# Results for point defects in crystals that contain phosphorus, maximum gap near the Fermi level, change in volume per atom and distance to the site's neighbours

Below you'll find maximum gap near the Fermi level, change in volume per atom and distance to the site's neighbours of 12 point defects in crystals that contain phosphorus, as calculated with PBEsol in the unnamed plane-wave code.

| crystal | crystal structure | defect | max. gap near the Fermi level (eV) | change in volume (%) | mean distance to neighbours (Å) |
|---|---|---|---|---|---|
| Al2GaAsP2 | I-4m2 | 25% Pb | 0.34 | 6.5 | 2.716 |
| GaIn3P4 | Amm2 | 6.25% Se | 0.41 | 1.8 | 2.672 |
| Cd2Si2As3P | C2 | Hg-doped, cell of 32 atoms | 0.78 | 0.1 | 2.608 |
| Zn2Si2As3P | C2 | In-doped, cell of 48 atoms | 1.04 | 1.3 | 2.555 |
| GaP | zinc blende | 3.7% Se | 0.50 | 0.9 | 2.524 |
| CdP2 | Pna2_1 | Sn-doped, cell of 24 atoms | 0.73 | 3.1 | 2.492 |
| AlGaIn2P4 | Pm | 6.25% Si | 0.97 | 0.6 | 2.479 |
| Ga2AsP | P-4m2 | Si-doped, cell of 32 atoms | 0.98 | −0.3 | 2.368 |
| Al5Ga3AsP7 | R3m | Zn-doped, cell of 48 atoms | 1.11 | −0.2 | 2.355 |
| BP | wurtzite | Cl-doped, cell of 72 atoms | 0.24 | 0.7 | 2.208 |
| Al2Ga2As3P | P-4m2 | N-doped, cell of 32 atoms | 0.37 | −4.1 | 2.005 |
| AlPO4 | I-4 | Si-doped, cell of 30 atoms | 5.54 | −1.3 | 1.637 |

Of all entries, Al2GaAsP2 with 25% Pb shows the largest distance to the site's neighbours, 2.716 Å, and Si-doped AlPO4 the smallest, 1.637 Å. There is a tendency for distance to the site's neighbours and change in volume per atom to rise together: where the distance to the site's neighbours is larger, the change in volume per atom is usually larger too. Hg-doped Cd2Si2As3P goes against this: its distance to the site's neighbours is larger than that of Sn-doped CdP2 (2.608 Å against 2.492 Å), yet its change in volume per atom is smaller, 0.1 % against 3.1 %.